Calculations with PBEsol in SIESTA provided the net spin moment per atom, degree of spin polarisation near the Fermi level, formation energy and density of states near the Fermi level of the 10 crystals of four elements collected in the following table.

```
crystal      structure  net moment per atom (μB)  degree of spin polarisation (%)  formation energy (eV/atom)  DOS within 0.2 eV of the Fermi level (states/eV per atom)
MnRhBiAs          P3m1                       1.0                                1                       −0.01                                                       0.64
Nb3Co3SiGe2      P-62m                       0.1                                5                       −0.53                                                       0.85
TiSi2SnC2         P3m1                       0.1                               30                        0.36                                                       0.49
Mn6AlBSb           P-6                       1.0                               32                       −0.02                                                       0.98
Mn2CdPdSb2         R3m                       1.5                               41                        0.21                                                       0.50
CoAu2Pd3Sn2       Pmm2                       0.2                               41                       −0.17                                                       0.71
Sr2VMnO6         Fm-3m                       0.2                               66                       −2.80                                                       0.20
VCuSeO            Pmm2                       0.5                               69                       −0.88                                                       0.56
NaVSeO            Pmm2                       0.5                              100                       −1.31                                                       0.39
Na2LiMnF6        Fm-3m                       0.4                              100                       −2.77                                                       0.42
```

The net spin moment per atom does not follow the formation energy in any recognizable way across the crystals listed. Among the crystals in the table, 5 contain manganese. Their mean net spin moment per atom is 0.8 μB, compared with 0.3 μB for the remainder.